**Work function, mean nearest-neighbour distance, surface energy and density of states near the Fermi level for a set of films that contain zirconium**

For 6 films that contain zirconium, the work function, mean nearest-neighbour distance, surface energy and density of states near the Fermi level given below were obtained from PBE calculations carried out in CP2K 2026.2.

| crystal | crystal structure | film | work function (eV) | mean nearest-neighbour distance (Å) | surface energy (J/m²) | DOS within 0.2 eV of the Fermi level (states/eV per atom) |
|---|---|---|---|---|---|---|
| ZrTiSi2(010) | P2_1/m | 5.6 Å | 3.989 | 2.51 | 1.812 | 0.5 |
| ZrNi(001) | Cmcm | 8.0 Å | 4.000 | 2.58 | 1.883 | 1.0 |
| ZrSi(001) | Cmcm | 13.2 Å | 3.621 | 2.58 | 1.800 | 0.4 |
| ZrHfSi2(100) | P2_1/m | 10.6 Å | 3.753 | 2.62 | 1.834 | 0.5 |
| ZrTi2(10-10) | P6/mmm | 12.1 Å | 3.446 | 2.76 | 2.010 | 1.5 |
| Zr2Ag(001) | I4/mmm | 6.1 Å | 3.777 | 2.99 | 2.272 | 1.8 |

A higher density of states near the Fermi level is, for most entries, accompanied by a higher surface energy. Averaged over the 3 crystals that contain silicon, the surface energy is 1.815 J/m². For the remaining crystals the mean is 2.055 J/m². With 2.272 J/m², Zr2Ag(001) has the highest surface energy of all entries, whereas the surface energy of ZrSi(001), 1.800 J/m², is the lowest.